The numbers below are calculated, not measured. They give band gap on the k-point mesh, net spin moment per atom and volume per atom for 8 crystals that contain thallium, from PBE+U runs in VASP. A gap below 0.1 eV counts as zero.

\begin{tabular}{lrrrr}
\hline
crystal & structure & gap on the k-point mesh (eV) & net moment per atom (μB) & volume per atom (Å³) \\
\hline
Tl3FeF6 & Fm-3m & 2.88 & 0.00 & 19.53 \\
Mn3Tl2BiO8 & R-3m & 0.00 & 0.00 & 14.40 \\
VMn6TlO12 & C2/m & 0.00 & 1.21 & 10.81 \\
Ti3VTl2O9 & C2/m & 1.92 & 0.07 & 14.68 \\
Sr2Tl2CoO6 & Cmce & 0.00 & 0.23 & 15.10 \\
ZnTlCoF6 & P-31c & 0.00 & 0.00 & 13.68 \\
EuTl4Te3 & I4/mcm & 0.48 & 0.00 & 34.46 \\
MnTl2F4 & P4\_122 & 2.96 & 0.71 & 20.70 \\
\hline
\end{tabular}

For Ti3VTl2O9 the volume per atom is 14.68 Å³, for Mn3Tl2BiO8 it is 14.40 Å³, so nearly the same. The band gap on the k-point mesh is 1.92 eV for Ti3VTl2O9 but 0.00 eV for Mn3Tl2BiO8. If you sort by volume per atom, the band gap on the k-point mesh mostly rises along with it. A larger volume per atom tends to mean a larger band gap on the k-point mesh. It doesn't hold for every pair. EuTl4Te3 has a volume per atom of 34.46 Å³ and Tl3FeF6 one of 19.53 Å³. Still, the band gap on the k-point mesh of EuTl4Te3 (0.48 eV) is smaller than that of Tl3FeF6 (2.88 eV). Group the crystals by whether they contain fluorine. The 3 that do have a mean band gap on the k-point mesh of 1.95 eV. The others come to 0.48 eV.